## The density of states near the Fermi level, band gap and volume per atom of crystals of space group P6_222

The table below lists the density of states near the Fermi level, band gap and volume per atom of 6 crystals of space group P6_222, calculated with r2SCAN in VASP.

```
crystal	DOS within 0.2 eV of the Fermi level (states/eV per atom)	band gap (eV)	volume per atom (Å³)
WC2	0.307	0.000	8.9
TaSi2	0.328	0.000	14.4
TaGe2	0.341	0.000	16.0
HfSn2	0.382	0.000	22.2
NbGe2	0.406	0.000	16.1
WAs2	0.480	0.000	16.2
```

In general, a higher density of states near the Fermi level goes with a larger volume per atom, although the trend is not strict. The comparison of NbGe2 with HfSn2 departs from the trend: the density of states near the Fermi level is 0.406 states/eV per atom for NbGe2 and 0.382 states/eV per atom for HfSn2, but the volume per atom is 16.1 Å³ and 22.2 Å³, so NbGe2 has the smaller value. Of all entries, HfSn2 shows the largest volume per atom and WC2 the smallest, with values of 22.2 Å³ and 8.9 Å³.